For 13 films with (111) faces, the minimum direct gap and mean nearest-neighbour distance given here come from PBE calculations run in VASP 6.6.1.

| crystal | crystal structure | film | minimum direct gap (eV) | mean nearest-neighbour distance (Å) |
|---|---|---|---|---|
| Ag2O(111) | Pn-3m | 11.1 Å | 0.36 | 2.0818 |
| CdF2(111) | fluorite | 19.0 Å | 3.27 | 2.3790 |
| Ca2BrF3(111) | – | 13 Å, Br at the surface | 4.31 | 2.4690 |
| Cu2O(111) | Pn-3m | 9.9 Å | 0.50 | 1.8594 |
| Mg2Sn(111) | antifluorite | 3.9 Å | 0.68 | 2.8874 |
| Mg2Ge(111) | antifluorite | 7.4 Å | 0.73 | 2.7348 |
| PbF2(111) | fluorite | 6.9 Å | 4.61 | 2.4489 |
| Rb2TiCl6(111) | Fm-3m | 17.7 Å | 2.23 | 2.6253 |
| Li2S(111) | antifluorite | 9.9 Å | 3.58 | 2.4412 |
| Cs2TeCl6(111) | Fm-3m | 18.7 Å | 2.87 | 2.8367 |
| Li2O(111) | antifluorite | 10.7 Å | 2.95 | 1.9989 |
| CeO2(111) | fluorite | 6.3 Å | 1.83 | 2.3213 |
| Cs2SnI6(111) | Fm-3m | 7.0 Å | 0.72 | 3.1552 |

The mean nearest-neighbour distances span 1.8594 Å (Cu2O(111)) to 3.1552 Å (Cs2SnI6(111)). The mean nearest-neighbour distance and the minimum direct gap show no clear relation in this table.